Using GPAW 26.7.0 with LDA, I calculated the band gap, surface energy and ionisation energy of 8 films with (010) faces, and these are the values.

| crystal | crystal structure | film | band gap (eV) | surface energy (J/m²) | ionisation energy (eV) |
|---|---|---|---|---|---|
| K2PtS2(010) | Immm | 10.3 Å | 0.1 | 0.63 | 4.273 |
| Pt3Se4S2(010) | Cm | 3.7 Å | 0.2 | 0.82 | 4.878 |
| Al2In2As3P(010) | Cm | 6.1 Å | 0.4 | 0.80 | 5.417 |
| GeSnTe2(010) | Cm | 4.3 Å | 0.4 | 0.35 | 4.573 |
| Ge5Te4S(010) | Cm | 8.1 Å | 0.5 | 0.41 | 4.847 |
| ZnCd2Te2S(010) | Imm2 | 6.5 Å | 0.8 | 0.45 | 5.205 |
| BiSeI(010) | Pnma | 8.4 Å | 1.6 | 0.40 | 6.055 |
| YTaO4(010) | P2/c | 16.1 Å | 4.1 | 0.96 | 7.904 |

As a tendency, I see a larger band gap in the crystals whose ionisation energy is higher. Compared with GeSnTe2(010), Pt3Se4S2(010) has a higher ionisation energy (4.878 eV against 4.573 eV) and still a band gap that is smaller (0.2 eV against 0.4 eV).